Transverse speed of sound and mean nearest-neighbour distance for crystals that contain lutetium

Calculations with MACE-MPA-0+D3(BJ) in MACE gave the transverse speed of sound and mean nearest-neighbour distance shown here. The table contains 10 crystals that contain lutetium. The mean atomic mass is not a result of the calculations. It follows from the formula.

```
crystal            transverse speed of sound (km/s)  mean nearest-neighbour distance (Å)  mean atomic mass (u)
LuScAl2O6 (R3)                                  4.0                                 1.93                 36.99
LuAlGa2O6 (R3)                                  3.5                                 1.94                 43.74
LuInSi2O7 (C2)                                  3.4                                 1.73                 41.63
Lu2ScGaO6 (P-6m2)                               3.2                                 2.03                 56.06
LuAlGa2O6 (Cm)                                  3.0                                 1.87                 43.74
Lu3YO6 (R3)                                     3.0                                 2.18                 70.98
LuGaO3 (R32)                                    3.0                                 2.05                 58.54
Lu3NbO7 (Pnma)                                  2.9                                 2.08                 66.35
LaLuY2O6 (Cm)                                   2.6                                 2.24                 58.77
Lu4S5O (Cm)                                     2.0                                 2.47                 87.62
```

The transverse speed of sound ranges from 2.0 km/s for Lu4S5O to 4.0 km/s for LuScAl2O6. A higher mean atomic mass tends to go with a lower transverse speed of sound. The rule does not hold for every pair. Against the trend, the transverse speed of sound of Lu3YO6 is higher than that of LaLuY2O6, at 3.0 km/s against 2.6 km/s. This holds although the mean atomic mass of Lu3YO6 is higher, at 70.98 u against 58.77 u.